### Band gaps of crystals of two elements

Let's look at 9 crystals of two elements. We use VASP 6.6.1 with QSGW to calculate their band gaps, and the table sums them up. The geometry comes from another method: we relax each crystal structure with r2SCAN before computing anything else. The mean atomic mass in the table doesn't come from the calculations. We get it straight from the formula.

| crystal | structure | band gap (eV) | mean atomic mass (u) |
|---|---|---|---|
| SiC | P6_3mc | 3.481 | 20.05 |
| AlN | rock salt | 7.268 | 20.49 |
| SnO2 | rutile | 3.929 | 50.24 |
| SrO | P6_3/mmc | 5.603 | 51.81 |
| SrO | rock salt | 6.532 | 51.81 |
| GeO2 | P3_121 | 7.873 | 34.88 |
| SiGe | P6_3mc | 1.258 | 50.36 |
| CdS | zinc blende | 2.636 | 72.23 |
| BP | R-3m | 1.551 | 20.89 |

If we plot mean atomic mass against band gap for these crystals, we get no clear pattern.